This entry gives the calculated band gaps for 7 crystals of space group I4_1/a, obtained with r2SCAN+rVV10 in the unnamed code. The mean atomic mass does not come from the calculations. It follows from the formula.

```
crystal  mean atomic mass (u)  band gap (eV)
AgO                     61.93            0.2
BiVO4                   53.99            2.4
LaNbO4                  49.30            4.7
TcAgO4                  44.81            1.6
SrMoO4                  41.26            4.1
CaMoO4                  33.34            3.8
CaZnF4                  30.24            6.0
```

No crystal here exceeds CaZnF4 in band gap (6.0 eV), and none falls below AgO (0.2 eV). The band gap and the mean atomic mass mostly run in opposite directions: a larger band gap usually comes with a lower mean atomic mass. LaNbO4 runs against this trend. Its band gap is larger than that of CaMoO4 (4.7 eV against 3.8 eV), yet its mean atomic mass is higher (49.30 u against 33.34 u).